The table below lists the surface energy and mean nearest-neighbour distance of 8 films with (100) faces, all calculated with SevenNet-0 in SevenNet 0.13.0.

| crystal | crystal structure | film | surface energy (J/m²) | mean nearest-neighbour distance (Å) |
|---|---|---|---|---|
| TiO2(100) | C2/m | 11.8 Å | 0.69 | 1.86 |
| CsO2(100) | I4/mmm | 8.9 Å | 0.16 | 1.91 |
| MnCoB2(100) | Pmn2_1 | 7.5 Å | 2.52 | 1.95 |
| Ti2N(100) | rutile | 9.9 Å | 2.46 | 2.07 |
| Sr2HfSnO6(100) | I4/m | 11.4 Å | 1.08 | 2.14 |
| Zr4Hf2C3N3(100) | C2/m | 4.9 Å | 2.91 | 2.23 |
| Bi2SO2(100) | I4/mmm | 5.7 Å | 0.67 | 2.39 |
| MgPd2Pt5(100) | I4/mmm | 3.9 Å | 1.53 | 2.69 |

The largest mean nearest-neighbour distance in the table belongs to MgPd2Pt5(100) (2.69 Å), the smallest to TiO2(100) (1.86 Å). If the crystals are sorted by mean nearest-neighbour distance, their surface energy shows no clear pattern.